### Degree of spin polarisation near the Fermi level, net spin moment per atom and Fermi velocity for crystals that contain nickel

We calculated the degree of spin polarisation near the Fermi level, net spin moment per atom and Fermi velocity of 11 crystals that contain nickel with PBEsol, using FLEUR, and the results are listed below. All structures used here were first relaxed with LDA. The mean atomic mass in the table is not a calculated result. It follows directly from the formula.

| crystal | structure | degree of spin polarisation (%) | net moment per atom (μB) | mean Fermi velocity (×10⁵ m/s) | mean atomic mass (u) |
|---|---|---|---|---|---|
| MnAl2Ni | P4/mmm | 28.1 | 0.501 | 4.534 | 42 |
| MnZn2Ni | P4/mmm | 36.4 | 0.669 | 4.095 | 61 |
| MnNiAg2 | P4/mmm | 35.9 | 1.058 | 3.912 | 82 |
| FeNiPt2 | P4/mmm | 53.3 | 1.157 | 3.493 | 126 |
| NiPt | R-3m | 62.0 | 0.504 | 3.427 | 127 |
| FeCo2Ni | P4/mmm | 40.4 | 1.546 | 3.041 | 58 |
| FeNi2Pt | Pmmm | 51.4 | 1.069 | 2.723 | 92 |
| NiMoSi | half-Heusler | 13.8 | 0.378 | 2.114 | 61 |
| TiFeNiRe | P4mm | 2.9 | 0.310 | 2.018 | 87 |
| ErNiSb | half-Heusler | 95.5 | 0.932 | 0.360 | 116 |
| DyNiSb | half-Heusler | 98.8 | 1.659 | 0.236 | 114 |

The largest net spin moment per atom in the table belongs to DyNiSb (1.659 μB). The smallest net spin moment per atom belongs to TiFeNiRe (0.310 μB). If you compare pairs of crystals, the one with the larger net spin moment per atom mostly also has the higher degree of spin polarisation near the Fermi level. Not every pair follows this. For FeCo2Ni the net spin moment per atom is 1.546 μB and the degree of spin polarisation near the Fermi level is 40.4 %. For ErNiSb they are 0.932 μB and 95.5 %. So the larger net spin moment per atom here comes with the lower degree of spin polarisation near the Fermi level.